Below are the densities of states near the Fermi level of 13 crystals that contain rhodium. They were calculated, not measured. The method was WC, and the program was FLEUR. Each crystal structure was first relaxed with r2SCAN. The present values were calculated afterwards. Mean atomic masses come from the formulas alone. No calculation was needed for them.

\begin{tabular}{lrr}
\hline
crystal & DOS within 0.2 eV of the Fermi level (states/eV per atom) & mean atomic mass (u) \\
\hline
NbRh (P4/mmm) & 0.83 & 98 \\
RhRu2 (Cmcm) & 0.84 & 102 \\
TiCuRhW (P4mm) & 0.76 & 100 \\
NbCuRhRu (P4mm) & 0.43 & 90 \\
NbAlRhRu (P4mm) & 0.65 & 81 \\
Pt6RhIr (P-6m2) & 1.85 & 183 \\
NiRh2Ge3 (P-3m1) & 0.53 & 80 \\
Rh3Pb2Se2 (R-3m) & 0.47 & 126 \\
Cu7Rh (P-6m2) & 0.41 & 68 \\
TiAl5Rh (P4/mmm) & 0.39 & 41 \\
Al3Rh5 (Cmmm) & 0.65 & 74 \\
NiRh2 (Immm) & 1.71 & 88 \\
Rh3Si2 (P-3m1) & 0.24 & 73 \\
\hline
\end{tabular}

In most pairs of crystals, the one with the higher mean atomic mass also has the higher density of states near the Fermi level. Compare Rh3Pb2Se2 with NiRh2. Rh3Pb2Se2 has the higher mean atomic mass of the two, 126 u against 88 u. Its density of states near the Fermi level is still lower, 0.47 states/eV per atom against 1.71 states/eV per atom. This pair is an exception. The density of states near the Fermi level ranges from 0.24 states/eV per atom for Rh3Si2 to 1.85 states/eV per atom for Pt6RhIr.